### Calculated maximum gap near the Fermi level and distance to the site's neighbours of point defects in crystals that contain tellurium

Calculations with PBEsol in GPAW gave the maximum gap near the Fermi level and distance to the site's neighbours of the 14 point defects in crystals that contain tellurium in this table.

```
crystal      crystal structure                                         defect  max. gap near the Fermi level (eV)  mean distance to neighbours (Å)
InBi2SbTe6                   –              Pb-doped, sheet, cell of 20 atoms                                0.33                           3.1281
ScBi2SbTe6                   –              Cd-doped, sheet, cell of 20 atoms                                1.01                           3.0577
Bi2Sb2Te3S3                  –              Cl-doped, sheet, cell of 20 atoms                                0.61                           2.8947
GeSb2Te4                     –                                  25% Si, sheet                                0.34                           2.8548
BiSb3Te6                     –               P-doped, sheet, cell of 20 atoms                                0.78                           2.6742
GaTe                         –              Ge-doped, sheet, cell of 36 atoms                                1.15                           2.6729
WTe2                         –              Re-doped, sheet, cell of 36 atoms                                0.86                           2.6719
Na6MnTe4                P6_3mc                                       12.5% Sb                                0.80                           2.5972
Zn4TeSeS2                 Pmm2  25% Cl, −3% biaxial strain in the (010) plane                                0.45                           2.5581
BeTe                  wurtzite                                         25% Bi                                0.21                           2.5471
Ga4Te2SeS                    –                                6.25% Ge, sheet                                1.34                           2.5424
WMoTe2S2                     –                                 16.7% V, sheet                                0.89                           2.4921
Rb2TeSe4                  C2/m                                         25% Nb                                0.28                           2.4854
WMoTeS3                      –                                16.7% Ta, sheet                                1.54                           2.4291
```

No clear link between maximum gap near the Fermi level and distance to the site's neighbours appears in these data. The maximum gap near the Fermi level ranges from 0.21 eV for BeTe with 25% Bi to 1.54 eV for WMoTeS3 with 16.7% Ta.